The following table summarises the electron affinity, band gap and ionisation energy of 7 films with (110) faces, each calculated with LDA as implemented in VASP 6.6.1.

| crystal | crystal structure | film | electron affinity (eV) | band gap (eV) | ionisation energy (eV) |
|---|---|---|---|---|---|
| InSb(110) | – | 9 Å, Sb at the surface | 4.1 | 0.671 | 4.74 |
| Ge(110) | Ia-3 | 4.9 Å, H-capped | 3.6 | 1.392 | 4.97 |
| BaTe(110) | – | 10 Å, Ba at the surface | 2.8 | 1.414 | 4.22 |
| SiC(110) | zinc blende | 7.7 Å, H-capped | 3.3 | 1.957 | 5.27 |
| TiO2(110) | – | 13 Å, O at the surface | 5.7 | 2.023 | 7.71 |
| SiO2(110) | P4_12_12 | 10.5 Å | 4.0 | 2.696 | 6.74 |
| RbBr(110) | CsCl type | 16.8 Å | 1.7 | 3.721 | 5.44 |

- Looking down the table, one sees that the ionisation energy mostly follows the band gap: crystals with a larger band gap usually have a higher ionisation energy.
- A comparison of RbBr(110) with TiO2(110) runs against this tendency: RbBr(110) has a larger band gap (3.721 eV against 2.023 eV), and yet its ionisation energy, 5.44 eV, is lower than the 7.71 eV of TiO2(110).
- Among the crystals in the table, RbBr(110) has the largest band gap (3.721 eV) and InSb(110) has the smallest band gap (0.671 eV).